I calculated the mean nearest-neighbour distance and formation energy of 12 crystals of three elements with PET-OMAD-S, using UPET, and the values are collected in the table below. Keep in mind that the mean atomic mass is not a computed result. It is fixed by the composition.

| crystal | structure | mean atomic mass (u) | mean nearest-neighbour distance (Å) | formation energy (eV/atom) |
|---|---|---|---|---|
| SrYPb6 | Fm-3m | 177 | 3.4452 | -0.37 |
| AgAu2Sn | P-6m2 | 155 | 2.7487 | 0.00 |
| In8CdAu | C222 | 123 | 2.8404 | -0.04 |
| Hg2GeSe4 | I-4 | 113 | 2.4694 | -0.24 |
| Hf3InN4 | Pm-3m | 88 | 2.2743 | -1.29 |
| Ge3Sn4C | P-43m | 88 | 2.4042 | 0.33 |
| Ge2Sn3C | I-4m2 | 86 | 2.4478 | 0.44 |
| VPdGe | P4/nmm | 77 | 2.5361 | -0.38 |
| ScInN2 | C2/m | 47 | 2.2511 | -0.92 |
| ZrTi2C3 | Immm | 37 | 2.1753 | -0.86 |
| Nb2Si3C5 | R3m | 33 | 1.9362 | 0.05 |
| Si6GeC5 | Pmm2 | 25 | 1.9295 | -0.05 |

- There is a loose tendency for crystals with a higher mean atomic mass to have a larger mean nearest-neighbour distance too.
- One case that goes against this is Hf3InN4 and VPdGe: Hf3InN4 has the higher mean atomic mass of the two (88 u against 77 u), yet its mean nearest-neighbour distance of 2.2743 Å is smaller than the 2.5361 Å of VPdGe.
- I get the largest mean nearest-neighbour distance for SrYPb6 (3.4452 Å) and the smallest mean nearest-neighbour distance for Si6GeC5 (1.9295 Å).